# Table of density and maximum zone-centre phonon frequency without LO shift for crystals that contain zinc

For 8 crystals that contain zinc, the density and maximum zone-centre phonon frequency without LO shift were calculated with PET-MAD-S 1.6 using UPET 0.3.1. The results are given in the table below.

| crystal | density (g/cm³) | max. phonon at Γ, no LO shift (cm⁻¹) |
|---|---|---|
| Zn3O4 (Fd-3m) | 5.9 | 609.7 |
| CaZn2As2 (P-3m1) | 5.1 | 210.7 |
| ZnPb2SeS2 (P3m1) | 7.1 | 252.9 |
| ZnCdSeS (R3m) | 5.0 | 298.5 |
| Zn5Se4S (I-4m2) | 5.1 | 296.1 |
| ZnSnSe2 (P-4m2) | 4.8 | 174.9 |
| ZnGeN2 (R3m) | 6.0 | 799.6 |
| ZnHgSe2 (R-3m) | 8.3 | 162.5 |

With 8.3 g/cm³, ZnHgSe2 showed the highest density of all entries. At the other end, the density of ZnSnSe2 was 4.8 g/cm³. Within this table, the maximum zone-centre phonon frequency without LO shift could not be predicted from the density.